Minimum direct gaps of crystals of space group R-3c that contain oxygen

For 7 crystals of space group R-3c that contain oxygen, the minimum direct gaps listed here come from calculations with r2SCAN, carried out in GPAW. All values refer to crystal structures that were relaxed beforehand with PBEsol. The mean atomic mass listed in the table is not a result of the calculations. It follows directly from the chemical formula.

<table>
<tr><th>crystal</th><th>minimum direct gap (eV)</th><th>mean atomic mass (u)</th></tr>
<tr><td>MgCO3</td><td>6.31</td><td>17</td></tr>
<tr><td>MgSiO3</td><td>4.68</td><td>20</td></tr>
<tr><td>ScBO3</td><td>4.88</td><td>21</td></tr>
<tr><td>GaBO3</td><td>4.87</td><td>26</td></tr>
<tr><td>MgGeO3</td><td>3.26</td><td>29</td></tr>
<tr><td>YAlO3</td><td>5.77</td><td>33</td></tr>
<tr><td>LuBO3</td><td>6.14</td><td>47</td></tr>
</table>

No consistent relation between the mean atomic mass and the minimum direct gap emerges from these values. At one end of the range stands MgCO3, whose minimum direct gap of 6.31 eV is the largest here. At the other end is MgGeO3, with 3.26 eV. Replacing a single element with the next one down its group of the periodic table lowers the minimum direct gap at every step: MgCO3 6.31 eV, MgSiO3 4.68 eV, MgGeO3 3.26 eV.